Here are lattice parameter c, volume per atom and maximum zone-centre phonon frequency without LO shift for 11 crystals with the wurtzite structure. None of these are measured. They were calculated with SevenNet-l3i5 in SevenNet 0.13.0.

\begin{tabular}{lrrr}
\hline
crystal & c (Å) & volume per atom (Å³) & max. phonon at Γ, no LO shift (cm⁻¹) \\
\hline
AlN & 5.01 & 10.63 & 729 \\
WN & 6.46 & 11.95 & 701 \\
GaN & 5.24 & 11.73 & 653 \\
ZnO & 5.30 & 12.42 & 512 \\
MgO & 5.10 & 12.21 & 510 \\
CuCl & 6.26 & 19.69 & 235 \\
GaAs & 6.66 & 23.79 & 218 \\
InAs & 7.12 & 29.55 & 202 \\
GaSb & 7.18 & 29.78 & 176 \\
CdTe & 7.67 & 36.40 & 133 \\
HgTe & 7.73 & 37.01 & 126 \\
\hline
\end{tabular}

HgTe has the largest volume per atom, at 37.01 Å³. AlN has the smallest, at 10.63 Å³. Sort the crystals by volume per atom. The maximum zone-centre phonon frequency without LO shift then mostly falls along the list. So a larger volume per atom tends to go with a lower maximum zone-centre phonon frequency without LO shift. The tendency does not hold for WN and GaN. The volume per atom is 11.95 Å³ for WN and 11.73 Å³ for GaN. The maximum zone-centre phonon frequency without LO shift is 701 cm⁻¹ for WN and 653 cm⁻¹ for GaN, so higher for WN. 3 crystals here contain nitrogen. Their mean volume per atom is 11.44 Å³. For the others, it is 25.11 Å³.